The table lists 8 films with (0001) faces with their surface energy and mean nearest-neighbour distance. All values were calculated with PET-OMat-S in UPET 0.3.1.

```
crystal	crystal structure	film	surface energy (J/m²)	mean nearest-neighbour distance (Å)
Co(0001)	P6_3/mmc	10.1 Å	2.07	2.444
WSi2(0001)	P6_222	8.9 Å	1.66	2.518
Cu(0001)	hcp	12.6 Å	1.40	2.551
Li3Ga2(0001)	R-3m	9.2 Å	1.64	2.590
Cu2Sn3(0001)	P6_3/mmc	18.8 Å	0.60	2.667
ScAu3(0001)	P6_3/mmc	4.8 Å	0.91	2.790
Li(0001)	hcp	5.0 Å	0.46	2.883
Pb(0001)	hcp	11.9 Å	0.23	3.441
```

At the top of the range in mean nearest-neighbour distance is Pb(0001), with 3.441 Å. At the bottom is Co(0001), with 2.444 Å. In general, a larger mean nearest-neighbour distance goes with a lower surface energy. An exception to the trend: Li3Ga2(0001) has a larger mean nearest-neighbour distance than Cu(0001) (2.590 Å against 2.551 Å), but a higher surface energy (1.64 J/m² against 1.40 J/m²).